**Table of lattice parameter c, density and density of states near the Fermi level for crystals of space group C2**

This section reports the lattice parameter c, density and density of states near the Fermi level of 6 crystals of space group C2. The values were calculated with VASP, using LDA. The column of mean atomic mass is given for reference and follows from the formula alone.

```
crystal      c (Å)  density (g/cm³)  DOS within 0.2 eV of the Fermi level (states/eV per atom)  mean atomic mass (u)
Ta2Nb2Bi3As  5.206           12.516                                                      0.276                156.20
HfTiSi3Ge    4.990            7.085                                                      0.339                 63.87
Cu2SeO       5.771            6.471                                                      0.417                 55.52
Mg5Al3       6.659            2.171                                                      0.430                 25.31
Ti2Si3Ge     4.884            4.990                                                      0.363                 42.10
Hf2Si3Ge     5.090            8.961                                                      0.299                 85.64
```

The lowest density of states near the Fermi level was calculated for Ta2Nb2Bi3As, 0.276 states/eV per atom, whereas Mg5Al3 reaches the highest density of states near the Fermi level in the set, 0.430 states/eV per atom. In general, the density of states near the Fermi level is lower where the mean atomic mass is higher. A counterexample is Cu2SeO, whose mean atomic mass (55.52 u) is higher than that of Ti2Si3Ge (42.10 u) but whose density of states near the Fermi level (0.417 states/eV per atom) is higher than the value for Ti2Si3Ge (0.363 states/eV per atom).